The values below were calculated, not measured. They cover volume per atom, lattice parameter c and Young's modulus for 6 crystals with the wurtzite structure that contain sulfur and were obtained with PBE in VASP 6.6.1.

```
crystal	volume per atom (Å³)	c (Å)	Young's modulus (GPa)
CdS	26.11	6.84	47
MgS	23.04	6.49	53
HfS	20.76	8.15	60
ZnS	20.20	6.31	84
PdS	19.54	6.88	21
BeS	14.52	5.67	158
```

Where the lattice parameter c was larger, the Young's modulus was mostly lower. Against this tendency, HfS had a larger lattice parameter c than CdS (8.15 Å and 6.84 Å) but a higher Young's modulus (60 GPa and 47 GPa). Of the crystals listed, BeS had the highest Young's modulus, 158 GPa, and PdS the lowest Young's modulus, 21 GPa.